Each row gives the calculated outward shift of the neighbours and density of states near the Fermi level of one of 17 point defects in crystals that contain germanium (PBEsol, the unnamed code).

```
crystal,crystal structure,defect,mean outward shift of neighbours (Å),DOS within 0.4 eV of the Fermi level (states/eV per atom)
GeSn,wurtzite,"Sn vacancy, cell of 35 atoms",-0.576,0.246
Ge11Sn5,Pmm2,"Sn vacancy (site 1 of 3), cell of 31 atoms",-0.496,0.228
SiGe6Sn,R3m,"Si vacancy, cell of 31 atoms",-0.300,0.177
Fe6Ge2B,P-62m,"Fe vacancy (13-fold site), cell of 26 atoms",-0.030,0.694
Pd5GeSn,P4/mmm,"Pd vacancy (12-fold site), cell of 27 atoms",-0.027,0.252
Ti4Si3Ge,P2/m,"Si vacancy (site 1 of 3), cell of 31 atoms",-0.017,0.661
Zr2TaGe2,P4/mbm,"Ta vacancy, cell of 39 atoms",-0.015,0.524
ThRu2Ge2,I4/mmm,"Th vacancy, cell of 24 atoms",0.007,0.559
LaAl2Ge2,P-3m1,"Ge-on-Al antisite, −1.5% biaxial strain in the (0001) plane, cell of 45 atoms",0.024,0.368
W2MoSi4Ge2,Cm,"Si-on-W antisite (next to 10 Si), cell of 27 atoms",0.028,0.311
Zr2V2SiGe,P4mm,"Ge-on-Zr antisite (5-fold site), cell of 24 atoms",0.028,0.587
CoIrSiGe,P2_1,"Ge-on-Si antisite, cell of 32 atoms",0.034,0.444
SiGeSn2,P3m1,"Ge-on-Si antisite (next to 1 Ge and 3 Sn), cell of 32 atoms",0.035,0.153
NiPdSiGe,Pm,"Ge-on-Pd antisite (site 1 of 2), cell of 32 atoms",0.059,0.332
Hf4Co7Ge6,Im-3m,"Hf-on-Co antisite (6-fold site), cell of 34 atoms",0.105,0.509
Ge3Sn,Fmm2,"Sn-on-Ge antisite (next to 2 Ge and 2 Sn), cell of 32 atoms",0.132,0.113
SiGe2Pb,P3m1,"Pb-on-Ge antisite (next to 3 Ge and 1 Si), cell of 36 atoms",0.189,0.166
```

Here density of states near the Fermi level and outward shift of the neighbours vary without a clear connection. Of all entries, the Pb-on-Ge antisite in SiGe2Pb has the largest outward shift of the neighbours, at 0.189 Å, while the Sn vacancy in GeSn has the smallest, at -0.576 Å.